Below are ionisation energy, electron affinity and band gap of 7 single layers. They come from r2SCAN+D3(BJ) calculations run in GPAW. Before these calculations, the structures had been relaxed with PBE+D3(BJ).

```
crystal  ionisation energy (eV)  electron affinity (eV)  band gap (eV)
CdCl2                      8.38                    3.79            4.6
P                          5.09                    4.20            0.9
SnSe2                      6.29                    5.24            1.1
LiAuI4                     6.36                    5.37            1.0
In2S3                      7.23                    5.83            1.4
CaCl2                      8.62                    2.23            6.4
SnO2                       8.80                    5.54            3.3
```

Crystals with a higher ionisation energy mostly have a larger band gap as well. The tendency does not hold for LiAuI4 and SnSe2. LiAuI4 has a higher ionisation energy (6.36 eV vs. 6.29 eV). Its band gap is nonetheless smaller (1.0 eV vs. 1.1 eV). Of all entries, CaCl2 has the largest band gap (6.4 eV). P has the smallest (0.9 eV).